# Calculated mean nearest-neighbour distance, longitudinal speed of sound and bulk modulus for crystals that contain silicon

Below are the mean nearest-neighbour distance, longitudinal speed of sound and bulk modulus of 11 crystals that contain silicon. Each value comes from a MACE-MPA-0 calculation carried out in MACE.

| crystal | structure | mean nearest-neighbour distance (Å) | longitudinal speed of sound (km/s) | bulk modulus (GPa) |
|---|---|---|---|---|
| TiSi2 | P6_222 | 2.54 | 8.85 | 169 |
| TiSi2Ge4SnO16 | Pmm2 | 1.85 | 8.43 | 214 |
| HfTiSiSnO8 | Pmmm | 1.95 | 7.46 | 211 |
| SiGe3N4O2 | P1 | 1.74 | 6.63 | 95 |
| Mo6SiAs | Pm-3 | 2.53 | 6.32 | 274 |
| CoNi6IrSi8 | Pm | 2.29 | 6.26 | 172 |
| ZrHf2Si2GeN8 | C2 | 1.82 | 6.09 | 159 |
| NiIrSi2 | Pmm2 | 2.37 | 5.19 | 179 |
| Si3Sn2C | Cm | 2.16 | 4.70 | 70 |
| SiGe2Sn | Pmm2 | 2.49 | 4.58 | 63 |
| Li2HgSiTeSe3 | P1 | 2.45 | 3.00 | 27 |

Crystals with a higher bulk modulus tend to have a higher longitudinal speed of sound as well. One exception is Mo6SiAs, which has a higher bulk modulus than TiSi2 (274 GPa against 169 GPa) but a lower longitudinal speed of sound (6.32 km/s against 8.85 km/s).

The same departure appears when NiIrSi2 is set against SiGe3N4O2, since NiIrSi2 has the higher bulk modulus of the two (179 GPa versus 95 GPa) while its longitudinal speed of sound is lower, at 5.19 km/s as opposed to 6.63 km/s. At 274 GPa, the bulk modulus of Mo6SiAs is the highest in the table. At the other end stands Li2HgSiTeSe3, whose bulk modulus of 27 GPa is the lowest.